## Band gaps of crystals that contain fluorine

With PBE in ABINIT, the band gaps were calculated for 13 crystals that contain fluorine. The table collects the results. Before these calculations, the crystal structures had been relaxed with PBEsol. The mean atomic mass is not a result of the calculations. It follows directly from the chemical formula. Whether every crystal listed here can actually be made is not something these calculations show, and some are known only on paper.

| crystal | mean atomic mass (u) | band gap (eV) |
|---|---|---|
| BaIF (half-Heusler) | 94 | 4.835 |
| PbF2 (Pnma) | 82 | 4.319 |
| PbF2 (rutile) | 82 | 3.699 |
| Ba2IClF2 (P4mm) | 79 | 4.480 |
| Y3Ge2F (P-4m2) | 72 | 0.000 |
| SnPbF4 (R-3m) | 67 | 3.320 |
| Y3SiGeF (Pmm2) | 64 | 0.000 |
| CsCdF3 (cubic perovskite) | 60 | 3.350 |
| Y3Si2F (P-4m2) | 57 | 0.000 |
| RbCdF3 (cubic perovskite) | 51 | 3.174 |
| Cs2MgH2F2 (I4/mmm) | 47 | 3.847 |
| KTaF6 (P4_2/mcm) | 42 | 6.431 |
| LiCdF3 (cubic perovskite) | 35 | 2.488 |

Sorting the entries by band gap does not put them in any recognisable order of mean atomic mass.